Calculated surface energy, band gap and work function of films that contain lead

We start from a table of 6 films that contain lead. For each one it gives the surface energy, band gap and work function, as calculated with LDA in GPAW.

```
crystal          crystal structure    film  surface energy (J/m²)  band gap (eV)  work function (eV)
Na3Pb2(110)                   C2/m  10.1 Å                   0.22          0.000               2.514
CaZrAl2Pb2(100)               I4mm   6.4 Å                   1.06          0.000               3.937
SiPbO4(100)                 Pmn2_1   7.5 Å                   1.12          0.000               6.724
TlPb(11-20)                   R-3m   5.1 Å                   0.51          0.000               4.183
TaPbSe2(11-20)               P-6m2   6.8 Å                   1.08          0.000               4.483
BaPb3(0001)                   R-3m  14.2 Å                   0.51          0.000               3.444
```

On the whole, a larger work function goes with a higher surface energy in this table. Check TlPb(11-20) and CaZrAl2Pb2(100) for yourself. TlPb(11-20) has the larger work function (4.183 eV, against 3.937 eV for CaZrAl2Pb2(100)), yet its surface energy (0.51 J/m²) is lower than that of CaZrAl2Pb2(100) (1.06 J/m²). In this set, no crystal has a surface energy above that of SiPbO4(100) (1.12 J/m²), and none has one below that of Na3Pb2(110) (0.22 J/m²).